Effective electron mass, effective hole mass, volume per atom and minimum direct gap of crystals that contain scandium

For 9 crystals that contain scandium, the table gives the effective electron mass, effective hole mass, volume per atom and minimum direct gap as calculated with PBEsol in GPAW 26.7.0.

```
crystal        structure  electron mass (mₑ)  hole mass (mₑ)  volume per atom (Å³)  minimum direct gap (eV)
Ba4Y2ScAlSe10         Cm               0.433             0.4                28.302                     1.52
ScBN2                R3m               1.263             2.6                 9.767                     2.55
ScAgO2              R-3m               0.588             0.6                13.534                     2.66
Sc2O3                R3m               0.870             1.0                12.069                     3.57
LaLuYScO6             R3               0.585             1.3                15.578                     3.91
Sc2SnPbO6           Pmm2               0.805             0.7                15.674                     1.27
Sc2Si2O7           Fd-3m               1.723             1.4                 9.149                     3.89
CsScSe2             R-3m               0.500             0.4                28.103                     1.90
ScAlBi2O6          P-6m2               0.292             1.4                13.667                     1.51
```

In most cases, the crystal with the larger volume per atom has the smaller effective electron mass. Sc2SnPbO6 departs from this trend: its volume per atom is larger than that of ScAlBi2O6 (15.674 Å³ against 13.667 Å³), yet its effective electron mass is larger (0.805 mₑ against 0.292 mₑ). The volume per atom ranges from 9.149 Å³ for Sc2Si2O7 to 28.302 Å³ for Ba4Y2ScAlSe10. Separating the 6 crystals that contain oxygen from the rest gives mean values of volume per atom of 13.278 Å³ and 22.057 Å³, respectively.